# Calculated values: distance to the site's neighbours and change in volume per atom of germanium-doped crystals

This table covers 13 germanium-doped crystals. Their distance to the site's neighbours and change in volume per atom were obtained from calculations with r2SCAN+D3(BJ) in the unnamed code.

<table>
<tr><th>crystal</th><th>crystal structure</th><th>defect</th><th>mean distance to neighbours (Å)</th><th>change in volume (%)</th></tr>
<tr><td>ZrZnN2</td><td>P3m1</td><td>Ge-doped, cell of 36 atoms</td><td>2.53</td><td>3.07</td></tr>
<tr><td>ZnS</td><td>P6_3mc</td><td>Ge-doped, cell of 48 atoms</td><td>2.43</td><td>0.74</td></tr>
<tr><td>CdSiP2</td><td>I-42d</td><td>Ge-doped, cell of 32 atoms</td><td>2.32</td><td>0.69</td></tr>
<tr><td>MgSe</td><td>rock salt</td><td>Ge-doped, cell of 54 atoms</td><td>2.76</td><td>0.40</td></tr>
<tr><td>AlGa7Se5S3</td><td>P3m1</td><td>Ge-doped, cell of 48 atoms</td><td>2.47</td><td>0.40</td></tr>
<tr><td>Al3B2AsP4</td><td>R3m</td><td>Ge-doped, cell of 40 atoms</td><td>2.27</td><td>0.14</td></tr>
<tr><td>Al4CuPt</td><td>R-3m</td><td>Ge-doped, cell of 24 atoms</td><td>2.51</td><td>0.02</td></tr>
<tr><td>GaP</td><td>R-3m</td><td>Ge-doped, cell of 52 atoms</td><td>2.39</td><td>-0.08</td></tr>
<tr><td>Sb2S3</td><td>Pnma</td><td>Ge-doped, cell of 40 atoms</td><td>2.30</td><td>-0.24</td></tr>
<tr><td>Ga2In3As5</td><td>R3m</td><td>Ge-doped, cell of 30 atoms</td><td>2.48</td><td>-0.43</td></tr>
<tr><td>WS2</td><td>P6_3/mmc</td><td>Ge-doped, cell of 24 atoms</td><td>2.61</td><td>-0.47</td></tr>
<tr><td>SnS2</td><td>CdI2 type</td><td>Ge-doped, cell of 27 atoms</td><td>2.45</td><td>-1.38</td></tr>
<tr><td>LiNbO3</td><td>R3c</td><td>Ge-doped, cell of 40 atoms</td><td>1.91</td><td>-1.69</td></tr>
</table>

The change in volume per atom is largest for Ge-doped ZrZnN2, with 3.07 %, and smallest for Ge-doped LiNbO3, with -1.69 %. The distance to the site's neighbours does not follow the change in volume per atom in any evident manner here.